Computed mean nearest-neighbour distance, Poisson's ratio and Young's modulus of selected crystals that contain nickel

Listed are 17 crystals that contain nickel with their mean nearest-neighbour distance, Poisson's ratio and Young's modulus, as calculated by PBEsol in VASP 6.6.1. Unlike the other values, the mean atomic mass was not calculated but taken from the formula.

| crystal | mean nearest-neighbour distance (Å) | Poisson's ratio | mean atomic mass (u) | Young's modulus (GPa) |
|---|---|---|---|---|
| LiNiO2 (P4/mmm) | 1.90 | 0.2790 | 24.4 | 256.23 |
| SrNi2O6 (P-31m) | 1.90 | 0.3435 | 33.4 | 102.70 |
| CoNiSi4 (P4/mmm) | 2.30 | 0.3035 | 38.3 | 216.20 |
| TiNiSi4 (R-3m) | 2.35 | 0.2603 | 36.5 | 203.66 |
| NiIrSi2 (Pmm2) | 2.36 | 0.3024 | 76.8 | 262.11 |
| FeNi2Pt (Pmma) | 2.46 | 0.3086 | 92.1 | 265.25 |
| Al2InNi3 (P-3m1) | 2.46 | 0.3262 | 57.5 | 161.17 |
| CaCoNiGe2 (I-4m2) | 2.48 | 0.2790 | 60.6 | 132.97 |
| CoNiPd2 (Pmm2) | 2.50 | 0.3298 | 82.6 | 215.38 |
| BeNiPt2 (P4/mmm) | 2.53 | 0.3421 | 114.5 | 229.99 |
| Al4NiRu3 (Im-3m) | 2.56 | 0.2717 | 58.7 | 285.90 |
| InNi3 (I4/mmm) | 2.58 | 0.3551 | 72.7 | 155.33 |
| In2Ni3Ag (P6/mmm) | 2.58 | 0.3459 | 85.6 | 109.33 |
| LuNi2 (cubic Laves) | 2.61 | 0.3179 | 97.5 | 158.35 |
| ZrNi (Cmcm) | 2.62 | 0.3910 | 75.0 | 98.34 |
| In3Ni2Ag (Cmmm) | 2.64 | 0.3175 | 95.0 | 112.60 |
| Zr2NiPd (P4/mmm) | 2.78 | 0.4566 | 86.9 | 39.55 |

The Poisson's ratio is highest for Zr2NiPd, with 0.4566, and lowest for TiNiSi4, with 0.2603. The Poisson's ratio and the Young's modulus tend to move in opposite directions, a higher Poisson's ratio usually being accompanied by a lower Young's modulus. An exception is seen for BeNiPt2 and CaCoNiGe2: BeNiPt2 has the higher Poisson's ratio of the two (0.3421 against 0.2790), yet its Young's modulus is higher (229.99 GPa against 132.97 GPa).